## Summary: net spin moment per atom, density of states near the Fermi level and density of crystals of space group Cmmm

The table lists the net spin moment per atom, density of states near the Fermi level and density of 12 crystals of space group Cmmm, which I calculated with PBE in the unnamed plane-wave code.

| crystal | net moment per atom (μB) | DOS within 0.2 eV of the Fermi level (states/eV per atom) | density (g/cm³) |
|---|---|---|---|
| Fe3Co | 2.3 | 0.717 | 8.155 |
| Fe5Co | 2.2 | 0.903 | 8.176 |
| Fe2Co3Pt | 1.9 | 0.854 | 10.932 |
| MnFe3 | 1.8 | 1.028 | 8.204 |
| MnRu3 | 1.0 | 1.616 | 10.688 |
| VTeO | 0.5 | 0.739 | 6.420 |
| FeNiH4 | 0.4 | 0.573 | 4.979 |
| VNCl | 0.2 | 0.351 | 4.014 |
| NiCuF4 | 0.2 | 0.590 | 4.703 |
| TaRuO4 | 0.2 | 0.536 | 8.318 |
| Mn2AlB2 | 0.2 | 0.501 | 5.806 |
| TiTaO4 | 0.1 | 0.518 | 7.088 |

Most crystals with a higher density also have a higher density of states near the Fermi level. This does not hold for TaRuO4 and VTeO. With 8.318 g/cm³ against 6.420 g/cm³, TaRuO4 has the higher density, yet its density of states near the Fermi level is lower: 0.536 states/eV per atom against 0.739 states/eV per atom.

The highest density I found is that of Fe2Co3Pt (10.932 g/cm³). The lowest density is that of VNCl (4.014 g/cm³). Split by whether they contain cobalt, the crystals give mean densities of 9.088 g/cm³ (the 3 that do) and 6.691 g/cm³ (the rest).